For this report, 16 point defects in crystals that contain carbon were studied. Their substitution energy, distance to the site's neighbours and change in volume per atom, as calculated with PET-OMAD-S in UPET, are shown in the table.

\begin{tabular}{lrrrrr}
\hline
crystal & crystal structure & defect & substitution energy (eV) & mean distance to neighbours (Å) & change in volume (\%) \\
\hline
TaNb3C3 & R3m & Ti-doped, +1.5\% biaxial strain in the (0001) plane, cell of 28 atoms & -0.358 & 2.119 & -0.2 \\
TaNbCN & P3m1 & Ti-doped, cell of 36 atoms & -0.727 & 2.195 & -0.5 \\
Zr2Hf2CN3 & P3m1 & Sn-doped, cell of 32 atoms & 6.088 & 2.387 & 1.3 \\
Ge3SnC4 & Pm & Li-doped, cell of 32 atoms & 1.233 & 2.128 & 0.5 \\
Zr4AlCdC2 & P-6m2 & Zn-doped, −0.75\% biaxial strain in the (0001) plane, cell of 32 atoms & 0.574 & 3.153 & -0.2 \\
HfWCN & P3m1 & Nb-doped, cell of 36 atoms & 0.016 & 2.299 & -0.5 \\
YTaC2 & R-3m & Nb-doped, cell of 28 atoms & 0.310 & 2.253 & 0.1 \\
Si4GeC & P3m1 & Al-doped, cell of 24 atoms & 0.304 & 1.966 & -0.5 \\
ZrTa5C6 & P-3m1 & N-doped, cell of 48 atoms & -1.137 & 2.277 & -0.1 \\
ZrHfCN & R3m & W-doped, cell of 28 atoms & 2.947 & 2.267 & -1.5 \\
NbC & zinc blende & Ga-doped, cell of 32 atoms & 1.700 & 2.057 & -0.4 \\
Ti4CN & Cmmm & W-doped, cell of 24 atoms & 0.720 & 2.087 & -0.1 \\
Ta2C & CdI2 type & Mo-doped, cell of 27 atoms & 0.677 & 2.152 & -0.6 \\
TiW3C2N2 & P3m1 & P-doped, cell of 32 atoms & 1.778 & 2.298 & 2.7 \\
Ti4Al2CN & P-3m1 & Si-doped, cell of 32 atoms & -0.460 & 2.886 & -1.0 \\
Si4GeSn2C5 & Cm & Sb-doped, cell of 36 atoms & 2.737 & 2.129 & 2.5 \\
\hline
\end{tabular}

For this set of crystals, the substitution energy does not follow the distance to the site's neighbours in any obvious way. Each defect is treated as neutral, and its energy is calculated for atoms exchanged with the pure elements.